I ran PET-OMAD-S calculations in UPET on 17 crystals of two elements, and the table below collects their density and mean nearest-neighbour distance. The column for mean atomic mass is derived from each formula, not computed.

| crystal | structure | density (g/cm³) | mean nearest-neighbour distance (Å) | mean atomic mass (u) |
|---|---|---|---|---|
| Si15Sn | Amm2 | 2.70 | 2.36 | 33.75 |
| CO2 | C2/c | 3.16 | 1.37 | 14.67 |
| BaS | zinc blende | 3.33 | 3.02 | 84.70 |
| TiSi2 | fluorite | 3.45 | 2.53 | 34.68 |
| Si3Sn | C2/m | 3.66 | 2.42 | 50.74 |
| LiGe | I4_1/a | 3.96 | 2.60 | 39.78 |
| MgSe2 | P6_3/mmc | 4.14 | 2.49 | 60.75 |
| GeO2 | P3_121 | 4.26 | 1.75 | 34.88 |
| SrF2 | fluorite | 4.37 | 2.49 | 41.87 |
| GaP | rock salt | 5.08 | 2.54 | 50.35 |
| La2Se3 | P-3m1 | 5.82 | 2.98 | 102.95 |
| Bi3Sb | Pm | 9.31 | 3.02 | 187.17 |
| Ta4N5 | I4/m | 13.31 | 2.10 | 88.20 |
| Ta3Al | Pm-3n | 13.87 | 2.65 | 142.46 |
| CuW | P4/nmm | 14.82 | 2.57 | 123.69 |
| NaW7 | P-4m2 | 17.00 | 2.59 | 163.73 |
| Ta2W | Fmmm | 17.86 | 2.75 | 181.91 |

LiGe and NaW7 share almost the same mean nearest-neighbour distance, at 2.60 Å and 2.59 Å, but their mean atomic mass differs, 39.78 u for LiGe and 163.73 u for NaW7. I see a tendency for a larger mean nearest-neighbour distance to go with a higher mean atomic mass. It is not without exceptions. Compare LiGe with Ta4N5: LiGe has the larger mean nearest-neighbour distance (2.60 Å versus 2.10 Å), but a mean atomic mass (39.78 u) that is lower than that of Ta4N5 (88.20 u).